Using GPAW with PBE, I calculated the volume per atom and density of states near the Fermi level of 19 crystals that contain carbon, and these are the values. The mean atomic mass is taken from the formula and is not an output of the calculations.

\begin{tabular}{lrrr}
\hline
crystal & volume per atom (Å³) & DOS within 0.2 eV of the Fermi level (states/eV per atom) & mean atomic mass (u) \\
\hline
GePb4C3 (P-43m) & 22.3 & 0.19 & 117 \\
Nb2CO (P-6m2) & 11.3 & 0.12 & 53 \\
HfTi3CN3 (Amm2) & 10.4 & 0.38 & 47 \\
Mn4AlInC2 (P-6m2) & 12.0 & 0.66 & 48 \\
GeSiC2 (C2/m) & 11.4 & 0.16 & 31 \\
Sc3NiC4 (Immm) & 11.2 & 0.29 & 30 \\
Si5GeC4 (Cm) & 12.5 & 0.12 & 26 \\
Ti2SiC (Pmmn) & 13.3 & 0.40 & 34 \\
Zr2Nb4C3 (P-3m1) & 15.0 & 0.62 & 66 \\
Si3C (P-3m1) & 14.9 & 0.18 & 24 \\
Ti2WC3 (I4/mmm) & 10.2 & 0.36 & 53 \\
Hf2TaNbC4 (C2/m) & 11.9 & 0.30 & 85 \\
ZnCo2C (Heusler) & 9.8 & 0.72 & 49 \\
MoSiC2 (P3m1) & 11.6 & 0.45 & 37 \\
TiTa2Nb2C5 (Cm) & 11.0 & 0.31 & 66 \\
Al2CuGeC (P3m1) & 15.0 & 0.25 & 40 \\
TaSi3C4 (Cm) & 10.8 & 0.22 & 39 \\
ZrHfWC (P-6m2) & 16.5 & 0.90 & 116 \\
Zr3Ti3In2C2 (P4mm) & 17.3 & 0.66 & 67 \\
\hline
\end{tabular}

In this table I see no clear relation between the volume per atom and the mean atomic mass. The mean volume per atom is 16.3 Å³ for the 3 crystals that contain zirconium and 12.5 Å³ for the remaining ones. At the top of the range in volume per atom is GePb4C3 with 22.3 Å³, at the bottom ZnCo2C with 9.8 Å³.